For each of 11 crystals that contain titanium, the file records the static permittivity, refractive index and effective electron mass as calculated with PBEsol using VASP.

```
crystal	static relative permittivity	long-wavelength refractive index	electron mass (mₑ)
TiO2 (fluorite)	1950.4	3.2	0.67
TiMoN2O2 (C2/m)	65.5	3.2	0.88
Ti3GeO8 (P2/m)	127.0	2.6	0.78
BaTiO3 (P3m1)	33.1	2.5	1.64
HfTiCd2O6 (R3)	39.2	2.4	0.44
HfTiSn2O8 (C2/m)	28.1	2.3	0.51
Sr2ZrTiO6 (P4mm)	60.3	2.2	0.63
Sr2TiSnO6 (I4/m)	30.8	2.2	0.62
TiO2 (P3_121)	8.1	1.9	1.15
ZrTi2O6 (C2)	7.0	1.8	1.23
Mg2TiO4 (I-42d)	8.6	1.8	0.53
```

The effective electron mass of a crystal here gives little indication of its static permittivity. Of the crystals listed, HfTiCd2O6 has the smallest effective electron mass (0.44 mₑ) and BaTiO3 the largest (1.64 mₑ).